The following table summarizes calculated mean nearest-neighbour distance and density for 12 crystals that contain rhodium. The calculations employed PBEsol as implemented in GPAW. The mean atomic mass requires no calculation and is obtained from the chemical formula.

```
crystal             mean atomic mass (u)  mean nearest-neighbour distance (Å)  density (g/cm³)
LaRhSn3 (I4mm)                    119.59                                 2.72              8.1
Al4NiRhRu2 (R-3m)                  58.96                                 2.53              7.6
Al2CoRh (P4/mmm)                   53.95                                 2.50              7.3
SrRh2P2 (I4/mmm)                   71.08                                 2.52              6.6
CdRh2O4 (spinel)                   54.60                                 2.07              7.5
RhO2 (fluorite)                    44.97                                 2.11              7.8
Pt7Rh3 (P3m1)                     167.43                                 2.71             18.9
Ti2MnRh (P4/mmm)                   63.40                                 2.57              7.8
YNi2Rh3 (Cmmm)                     85.84                                 2.54              9.4
CrRh3 (Cu3Au type)                 90.18                                 2.65             11.4
MnAl4NiRh2 (Cmmm)                  53.42                                 2.51              7.0
PtRhMo2 (P4mm)                    122.47                                 2.68             13.7
```

In general, the mean atomic mass is higher where the density is higher, although the relation is not strict. One departure from the trend concerns RhO2 and SrRh2P2: the density of RhO2 is higher (7.8 g/cm³ versus 6.6 g/cm³), yet its mean atomic mass (44.97 u) is lower than that of SrRh2P2 (71.08 u). The atoms of SrRh2P2 are heavier on average than those of RhO2, yet SrRh2P2 is less dense. The explanation lies in the space they occupy, since the volume per atom of 17.977 Å³ for SrRh2P2 exceeds the 9.622 Å³ of RhO2. The highest density in the table, 18.9 g/cm³, belongs to Pt7Rh3, and the lowest, 6.6 g/cm³, to SrRh2P2.